For 17 crystals of space group R3m that contain phosphorus, we calculated the formation energy and volume per atom with MACE-MPA-0, using MACE, and the results are collected in the table below. The column for mean atomic mass is derived from each formula and does not depend on the calculations.

| crystal | formation energy (eV/atom) | mean atomic mass (u) | volume per atom (Å³) |
|---|---|---|---|
| AlIn4P5 | -0.29 | 64 | 25.4 |
| Ga5As2P2N | -0.26 | 57 | 20.1 |
| Ga5As2P3 | -0.39 | 59 | 21.9 |
| GaB3Sb3P | 0.22 | 62 | 18.7 |
| BeGeP2 | -0.24 | 36 | 17.7 |
| B4Sb2PN | 0.42 | 41 | 13.5 |
| Al3InAs3P | -0.42 | 56 | 24.0 |
| In4Sb2PN | 0.12 | 93 | 27.9 |
| SrZrPI | -1.07 | 84 | 27.2 |
| Al5As2P2N | -0.53 | 36 | 19.6 |
| Al2GaIn4P7 | -0.34 | 57 | 24.1 |
| BaSrPI | -1.49 | 96 | 37.6 |
| Ga4InSbP4 | -0.29 | 64 | 23.7 |
| Ga2In3As3P2 | -0.27 | 77 | 26.1 |
| AlBP2 | -0.18 | 25 | 16.1 |
| In5As2P2N | -0.07 | 80 | 25.4 |
| AlGaIn2As3P | -0.30 | 73 | 25.7 |

As a rule, though not without exceptions, a larger volume per atom goes along with a higher mean atomic mass in this set. An exception is Al3InAs3P: its volume per atom is larger than that of GaB3Sb3P (24.0 Å³ against 18.7 Å³), yet its mean atomic mass is lower (56 u against 62 u). The largest volume per atom in the table belongs to BaSrPI (37.6 Å³), and the smallest belongs to B4Sb2PN (13.5 Å³). Averaged over the 3 crystals that contain boron, the volume per atom is 16.1 Å³, compared with 24.7 Å³ for the remaining ones. It should be kept in mind that the calculations say nothing about whether each of these crystals can actually be made, and some are known only on paper.